Listed are 6 crystals that contain scandium together with their shear modulus, maximum zone-centre phonon frequency without LO shift and band gap. The values were calculated in SIESTA with revPBE.

\begin{tabular}{lrrrr}
\hline
crystal & structure & shear modulus (GPa) & max. phonon at Γ, no LO shift (cm⁻¹) & band gap (eV) \\
\hline
ScGaO3 & cubic perovskite & 21.13 & 586 & 0.000 \\
ScInO3 & cubic perovskite & 40.91 & 616 & 0.000 \\
ScAlAg2O4 & P-3m1 & 41.02 & 677 & 1.498 \\
ScInN2 & P-4m2 & 43.64 & 561 & 1.254 \\
ScGaO3 & R32 & 74.88 & 617 & 3.500 \\
ScInN2 & R-3m & 99.16 & 555 & 1.799 \\
\hline
\end{tabular}

Of all entries, the shear modulus is highest for ScInN2 (R-3m) and lowest for ScGaO3 (cubic perovskite), the values being 99.16 GPa and 21.13 GPa respectively. The band gap and the shear modulus tend to increase together: where the band gap is larger, the shear modulus is mostly higher too. An exception is ScAlAg2O4 compared with ScInN2 (P-4m2): its band gap is larger, 1.498 eV against 1.254 eV, yet its shear modulus, 41.02 GPa, is lower than the 43.64 GPa of ScInN2 (P-4m2).